The table lists the density and volume per atom of 11 crystals that contain antimony, calculated with PET-MAD-S 1.6+D3(BJ) in UPET. The mean atomic mass is independent of the calculations, being determined by the formula.

```
crystal,density (g/cm³),volume per atom (Å³),mean atomic mass (u)
SbI3 (R-3),5.117,40.76,125.62
BiSbTeSe2 (R3m),6.885,29.73,123.26
Ga2BiSb (I-42d),6.511,29.98,117.55
Ga2In2Sb3As (Cm),5.653,29.71,101.16
Sb4Te3S3 (Cm),5.545,28.93,96.60
YNiSb (half-Heusler),7.191,20.73,89.79
BaMg2Sb2 (P-3m1),4.481,31.83,85.89
In5SbP4 (I-4m2),5.045,26.98,81.98
TiCoSb (half-Heusler),7.740,16.35,76.19
Al3Ga3Sb2As3P (Cm),4.564,23.93,65.78
Sb2O3 (Fdd2),4.917,19.69,58.30
```

- No crystal in the table exceeds SbI3 in volume per atom, at 40.76 Å³, and none falls below TiCoSb, at 16.35 Å³.
- Ordered by mean atomic mass, the crystals fall roughly into the same order of volume per atom.
- Compared with BaMg2Sb2, Ga2In2Sb3As has a higher mean atomic mass (101.16 u against 85.89 u) but a smaller volume per atom (29.71 Å³ against 31.83 Å³), contrary to the trend.
- Although the mean atomic mass is almost equal for the two crystals (125.62 u for SbI3, 123.26 u for BiSbTeSe2), they differ clearly in volume per atom (40.76 Å³ against 29.73 Å³).